Computed outward shift of the neighbours and maximum gap near the Fermi level for point defects in crystals that contain bismuth

The table lists outward shift of the neighbours and maximum gap near the Fermi level for 12 point defects in crystals that contain bismuth. All values were calculated with PBEsol in GPAW 26.7.0.

| crystal | crystal structure | defect | mean outward shift of neighbours (Å) | max. gap near the Fermi level (eV) |
|---|---|---|---|---|
| ScBiSb2Te6 | – | Te vacancy (site 3 of 6), sheet, cell of 19 atoms | −0.064 | 0.3 |
| BiSbSe3 | – | Sb-on-Se antisite (next to 3 Sb), sheet, cell of 35 atoms | −0.061 | 0.4 |
| Bi3SbTe4Se2 | – | Te vacancy (next to 1 Bi and 2 Sb), sheet, cell of 19 atoms | −0.071 | 0.4 |
| BiSbTeSe2 | – | Se vacancy (next to 2 Bi and 1 Sb), sheet, cell of 19 atoms | −0.056 | 0.4 |
| Bi3SbSe6 | – | Se vacancy (site 1 of 6), sheet, cell of 19 atoms | −0.073 | 0.4 |
| BiSb3Te6 | – | Te vacancy (site 5 of 6), sheet, cell of 19 atoms | −0.086 | 0.4 |
| BiSb3Te3Se3 | – | Se vacancy (next to 1 Bi and 5 Sb), sheet, cell of 19 atoms | −0.130 | 0.4 |
| Al8BiAs7 | Pmm2 | Al vacancy (site 3 of 6), cell of 31 atoms | −0.201 | 0.5 |
| BiSb3Te2Se4 | – | Se vacancy (site 2 of 4), sheet, cell of 19 atoms | −0.040 | 0.5 |
| Al3GaBiSb3 | Pmm2 | Sb-on-Bi antisite, cell of 32 atoms | −0.055 | 0.5 |
| BiSbTe2Se | – | Te vacancy (next to 2 Bi and 1 Sb), sheet, cell of 19 atoms | −0.113 | 0.5 |
| Bi3SbTe4SeS | – | Sb-on-Bi antisite (next to 1 Se and 5 Te), sheet, cell of 20 atoms | −0.055 | 0.8 |

No clear link between outward shift of the neighbours and maximum gap near the Fermi level appears in these data. The Se vacancy in BiSbTeSe2 and the Sb-on-Bi antisite in Bi3SbTe4SeS have nearly the same outward shift of the neighbours, −0.056 Å and −0.055 Å. Their maximum gap near the Fermi level differs clearly, 0.4 eV against 0.8 eV.